# Computed longitudinal speed of sound and elastic constant C44, crystals that contain beryllium

GPAW 26.7.0 was used with PBE to calculate the longitudinal speed of sound and elastic constant C44 of the 13 crystals that contain beryllium tabulated below. The column giving mean atomic mass is obtained from each formula and is not an outcome of the calculations.

```
crystal,structure,longitudinal speed of sound (km/s),C44 (GPa),mean atomic mass (u)
ZnBeHgTe3,P3m1,3.368,18.4,110
ZnBeCdTe3,P3m1,3.633,18.6,95
Be2HgTe2Se,I-4m2,3.792,33.5,92
K4BeAsP,R3m,3.809,4.2,39
MgZnBeTe3,P3m1,3.875,16.4,80
BeSnAs2,R3m,4.670,33.1,69
BePdF6,R-3,5.015,55.9,29
BeGeAs2,I-42d,5.422,62.3,58
BeSiAs2,I-42d,6.188,69.5,47
ZnBeS2,P3m1,6.412,37.4,35
LiBeP,P4/nmm,7.816,41.6,16
ZnBe5,P6/mmm,8.484,102.2,18
ZrBe5,P6/mmm,8.693,158.1,23
```

Crystals with a higher longitudinal speed of sound generally have a lower mean atomic mass, although the pattern is not without exceptions. One counter-example is BeSnAs2, whose longitudinal speed of sound of 4.670 km/s is higher than the 3.809 km/s of K4BeAsP. Even so, its mean atomic mass is higher, at 69 u compared with 39 u. Of the crystals in the table, 4 contain tellurium. Their mean longitudinal speed of sound is 3.667 km/s, whereas the others average 6.279 km/s.